For 8 crystals of space group F-43m that contain sulfur we calculated the volume per atom, minimum optical phonon frequency and maximum zone-centre phonon frequency without LO shift with SevenNet-0 in SevenNet, and the table collects the results. We didn't compute the mean atomic mass. It is set by the formula of each crystal.

```
crystal    volume per atom (Å³)  min. optical phonon at Γ (cm⁻¹)  mean atomic mass (u)  max. phonon at Γ, no LO shift (cm⁻¹)
V4FeS8                    17.01                            92.75                    40                                 365.0
MnCr4FeS8                 17.90                            91.99                    41                                 332.6
ReTeS                     22.81                            59.53                   115                                 393.0
MoTeS                     23.94                            40.31                    85                                 360.3
TaTeS                     24.81                            47.93                   114                                 328.9
NbTeS                     24.86                            49.93                    84                                 335.2
HgSO4                     26.89                          −128.33                    49                                1019.8
K2ZrZnS4                  38.52                          −134.65                    45                                 457.5
```

The volume per atom is largest for K2ZrZnS4 (38.52 Å³) and smallest for V4FeS8 (17.01 Å³). The minimum optical phonon frequency and the volume per atom mostly pull in opposite directions here. Where the minimum optical phonon frequency is higher, the volume per atom is usually smaller. Not every pair fits. For NbTeS the minimum optical phonon frequency is 49.93 cm⁻¹ and for MoTeS it is 40.31 cm⁻¹, so NbTeS is ahead there. Its volume per atom, however, is larger: 24.86 Å³ for NbTeS, 23.94 Å³ for MoTeS. If a frequency in this table comes out below zero, read it as an imaginary frequency. It shows that the structure would not stay in this form.